Scandium vacancies: calculated maximum gap near the Fermi level and maximum atomic spin moment

The following table gives the maximum gap near the Fermi level and maximum atomic spin moment for 6 scandium vacancies. These values come from r2SCAN calculations carried out in the unnamed code.

```
crystal     crystal structure                                      defect  max. gap near the Fermi level (eV)  max. spin moment of an atom (μB)
ScAlCu2O4               P-3m1                Sc vacancy, cell of 31 atoms                               1.751                              0.24
Sc2GaInN4                R-3m                Sc vacancy, cell of 31 atoms                               1.740                              0.44
Sc2AlGaO6                  R3  Sc vacancy (site 1 of 2), cell of 39 atoms                               4.091                              0.60
Sc3AlGa2N6                 Cm  Sc vacancy (site 1 of 3), cell of 35 atoms                               1.317                              0.63
ScInN2                 Pmn2_1                Sc vacancy, cell of 31 atoms                               0.485                              0.69
Sc2MnSe4               spinel                Sc vacancy, cell of 27 atoms                               0.690                              4.21
```

The Sc vacancy in Sc2AlGaO6 has the largest maximum gap near the Fermi level in the table, and the Sc vacancy in ScInN2 has the smallest maximum gap near the Fermi level. A larger maximum atomic spin moment is, in most cases, accompanied by a smaller maximum gap near the Fermi level.

Compared with the Sc vacancy in ScAlCu2O4, the Sc vacancy in Sc2AlGaO6 has a larger maximum atomic spin moment (0.60 μB against 0.24 μB) but a larger maximum gap near the Fermi level (4.091 eV against 1.751 eV), contrary to the trend. Averaged over the 3 crystals that contain aluminium, the maximum gap near the Fermi level is 2.386 eV, against 0.972 eV for the other crystals.